Mean nearest-neighbour distance, Fermi velocity, density and density of states near the Fermi level across a set of crystals that contain tantalum

The table below lists the calculated mean nearest-neighbour distance, Fermi velocity, density and density of states near the Fermi level of 7 crystals that contain tantalum, obtained with revTPSS in VASP.

| crystal | structure | mean nearest-neighbour distance (Å) | mean Fermi velocity (×10⁵ m/s) | density (g/cm³) | DOS within 0.2 eV of the Fermi level (states/eV per atom) |
|---|---|---|---|---|---|
| TaNbC | P3m1 | 2.19 | 3.48 | 11.4 | 0.28 |
| HfTaC2 | P-3m1 | 2.29 | 6.01 | 13.0 | 0.29 |
| TaW3 | P2/m | 2.75 | 7.68 | 18.8 | 0.35 |
| TaGe | zinc blende | 2.51 | 4.03 | 8.6 | 0.78 |
| HfTaC | P3m1 | 2.22 | 3.06 | 14.0 | 0.92 |
| ZrTaC | P3m1 | 2.22 | 2.89 | 10.4 | 0.97 |
| TaAl2 | fluorite | 2.69 | 3.77 | 6.5 | 1.04 |

Broadly, crystals with a larger mean nearest-neighbour distance also tend to have a higher Fermi velocity. TaAl2 does not fit this tendency: its mean nearest-neighbour distance is larger than that of HfTaC2 (2.69 Å against 2.29 Å), yet its Fermi velocity is lower (3.77 ×10⁵ m/s against 6.01 ×10⁵ m/s). At one end of the range sits TaW3, with a Fermi velocity of 7.68 ×10⁵ m/s. At the other end is ZrTaC, with 2.89 ×10⁵ m/s.